# Maximum atomic spin moment, ionisation energy, band gap and electron affinity of films that contain gadolinium

For 6 films that contain gadolinium, the maximum atomic spin moment, ionisation energy, band gap and electron affinity were calculated with HSE06 in VASP 6.6.1, and the results are collected below. The crystal structures had been relaxed beforehand with a different method, PBEsol.

```
crystal        crystal structure                    film  max. spin moment of an atom (μB)  ionisation energy (eV)  band gap (eV)  electron affinity (eV)
LaGdO3(11-20)                  –  7 Å, La at the surface                             6.844                    4.51            3.6                    0.95
GdGaO3(11-20)                  –  7 Å, Ga at the surface                             6.843                    7.48            3.1                    4.34
Gd2O3(0001)                P-3m1                  17.5 Å                             6.847                    6.95            5.3                    1.69
GdScO3(11-20)                  –  7 Å, Sc at the surface                             6.843                    5.97            4.1                    1.83
GdCl3(0001)               P6_3/m                   8.1 Å                             6.856                    9.07            6.3                    2.72
KGdS2(11-20)                R-3m                   8.1 Å                             6.878                    5.13            3.2                    1.92
```

On the whole, the ionisation energy is higher where the electron affinity is larger, although the rule is not strict. KGdS2(11-20) and Gd2O3(0001) provide a counterexample. The electron affinity of KGdS2(11-20) is larger (1.92 eV against 1.69 eV), but the ionisation energy of KGdS2(11-20) is lower (5.13 eV against 6.95 eV). At 9.07 eV, the ionisation energy of GdCl3(0001) is the highest in the table. At the other end stands LaGdO3(11-20), whose ionisation energy of 4.51 eV is the lowest.